Crystals that contain lutetium: density and volume per atom

The density and volume per atom given here for 8 crystals that contain lutetium are computed values. They come from PET-OMAD-S calculations carried out with UPET. The mean atomic mass is not a calculated result. It follows directly from the chemical formula.

```json
[
  {"crystal": "LuBr2 (fluorite)", "density (g/cm³)": 7.09, "mean atomic mass (u)": 111.59, "volume per atom (Å³)": 26.1},
  {"crystal": "LuNi2 (cubic Laves)", "density (g/cm³)": 11.41, "mean atomic mass (u)": 97.45, "volume per atom (Å³)": 14.2},
  {"crystal": "Rb2LuYMg8Sb8 (C2/m)", "density (g/cm³)": 4.61, "mean atomic mass (u)": 80.17, "volume per atom (Å³)": 28.9},
  {"crystal": "Lu2H2C (I-4m2)", "density (g/cm³)": 6.36, "mean atomic mass (u)": 72.79, "volume per atom (Å³)": 19.0},
  {"crystal": "LuTaO4 (P2/c)", "density (g/cm³)": 9.32, "mean atomic mass (u)": 69.99, "volume per atom (Å³)": 12.5},
  {"crystal": "Lu2TaNbO8 (Immm)", "density (g/cm³)": 8.05, "mean atomic mass (u)": 62.65, "volume per atom (Å³)": 12.9},
  {"crystal": "LuGaO3 (P6_3/mmc)", "density (g/cm³)": 8.16, "mean atomic mass (u)": 58.54, "volume per atom (Å³)": 11.9},
  {"crystal": "LuInSi2O7 (C2)", "density (g/cm³)": 5.59, "mean atomic mass (u)": 41.63, "volume per atom (Å³)": 12.4}
]
```

Crystals with a higher mean atomic mass tend to have a larger volume per atom. The trend is not strict. The trend does not hold for LuBr2 and Rb2LuYMg8Sb8. LuBr2 has a higher mean atomic mass than Rb2LuYMg8Sb8 (111.59 u and 80.17 u). Its volume per atom of 26.1 Å³ is still smaller than the 28.9 Å³ of Rb2LuYMg8Sb8. Averaged over the 4 crystals that contain oxygen, the volume per atom is 12.4 Å³. Averaged over the rest, it is 22.1 Å³. The volume per atom of Rb2LuYMg8Sb8 is the largest in this set, at 28.9 Å³. At the other end, LuGaO3 has a volume per atom of 11.9 Å³.